## Electron affinity, minimum direct gap and ionisation energy of films with (11-20) faces, calculated values

The table lists 6 films with (11-20) faces. For each, the electron affinity, minimum direct gap and ionisation energy come from PBE calculations run in GPAW with local orbitals. The structures used here were relaxed beforehand with r2SCAN.

```
crystal            crystal structure              film  electron affinity (eV)  minimum direct gap (eV)  ionisation energy (eV)
Ba2PCl(11-20)                   R-3m             9.2 Å                    1.79                     1.24                   2.994
ZnCd2TeSe2(11-20)               P3m1             4.4 Å                    3.36                     2.22                   5.576
SrGaSiH(11-20)                  P3m1             8.4 Å                    3.36                     0.73                   3.911
Si3Ge(11-20)                     R3m  11.6 Å, H-capped                    3.45                     1.02                   4.470
CaCd2P2(11-20)                 P-3m1             8.6 Å                    3.60                     0.76                   4.352
MgGeN2(11-20)                    R3m             8.0 Å                    4.26                     0.70                   4.959
```

The electron affinity and the minimum direct gap mostly run opposite: where the electron affinity is larger, the minimum direct gap tends to be smaller. Compare Si3Ge(11-20) with SrGaSiH(11-20): electron affinity 3.45 eV against 3.36 eV, minimum direct gap 1.02 eV against 0.73 eV. The electron affinity of Si3Ge(11-20) is larger, and still its minimum direct gap is larger. The minimum direct gap ranges from 0.70 eV for MgGeN2(11-20) to 2.22 eV for ZnCd2TeSe2(11-20).